**Project table of crystals that contain gallium with Young's modulus, formation energy and longitudinal speed of sound**

Below are calculated Young's modulus, formation energy and longitudinal speed of sound for 13 crystals that contain gallium. The method throughout is PET-OMAD-S, and the code is UPET.

| crystal | structure | Young's modulus (GPa) | formation energy (eV/atom) | longitudinal speed of sound (km/s) |
|---|---|---|---|---|
| GaIn4Sb5 | R3m | 54.4 | -0.07 | 3.51 |
| AlGa2In2Sb5 | C222_1 | 59.2 | -0.09 | 3.73 |
| GaIn4As5 | Cm | 67.0 | -0.21 | 3.99 |
| LaGa2 | P6/mmm | 99.1 | -0.64 | 4.22 |
| Al2Ga2Sb3P | Amm2 | 73.4 | -0.16 | 4.51 |
| AlGa3SbAs3 | Cm | 87.8 | -0.27 | 4.61 |
| Al2Ga2Se3S3 | Cm | 76.2 | -0.73 | 4.81 |
| Sc5GaAs6 | P4/mmm | 108.8 | -1.15 | 5.20 |
| Al2Ga4As3P3 | P3m1 | 99.7 | -0.38 | 5.43 |
| GaInN2 | Pmc2_1 | 186.2 | -0.29 | 6.12 |
| Al3Ga3As2N4 | Cm | 194.7 | -0.66 | 6.93 |
| Sc3GaIn3N7 | R3m | 279.5 | -0.83 | 7.12 |
| GaBPN | P3m1 | 267.5 | -0.48 | 8.28 |

Of all the entries, GaIn4Sb5 has the highest formation energy, at -0.07 eV/atom, and Sc5GaAs6 has the lowest, at -1.15 eV/atom. The Young's modulus and the formation energy mostly move in opposite directions here, with a few crystals out of step. Take GaInN2 (Young's modulus 186.2 GPa, formation energy -0.29 eV/atom) and Al2Ga2Se3S3 (Young's modulus 76.2 GPa, formation energy -0.73 eV/atom). The first has the higher Young's modulus, but its formation energy is higher, which goes against the trend. Averaged over the 4 crystals that contain antimony, the formation energy is -0.15 eV/atom, compared with -0.60 eV/atom for the remaining ones.